Calculations with r2SCAN+D3(BJ) in VASP were carried out for 7 crystals that contain indium. The table lists the resulting volume per atom, Poisson's ratio and elastic constant C11.

```
crystal             volume per atom (Å³)  Poisson's ratio  C11 (GPa)
InAs (zinc blende)                28.087            0.291      84.91
In2AsP (P-4m2)                    26.694            0.289     116.09
InSb (zinc blende)                34.671            0.285      65.66
AlGaIn2P4 (P3m1)                  22.675            0.280     141.22
InAlSb2 (P3m1)                    31.764            0.278      90.95
GaInAs2 (P3m1)                    25.236            0.269     113.31
In2TeSe (P3m1)                    32.697            0.259      62.05
```

The upper end of the volume per atom range was 34.671 Å³, for InSb. The lower end was 22.675 Å³, for AlGaIn2P4. A larger volume per atom mostly went together with a lower elastic constant C11. The trend did not hold for In2AsP compared with GaInAs2. Although In2AsP had the larger volume per atom (26.694 Å³ versus 25.236 Å³), its elastic constant C11 (116.09 GPa) was higher than that of GaInAs2 (113.31 GPa). The mean volume per atom was 26.672 Å³ among the 3 crystals that contain arsenic and 30.452 Å³ among the rest.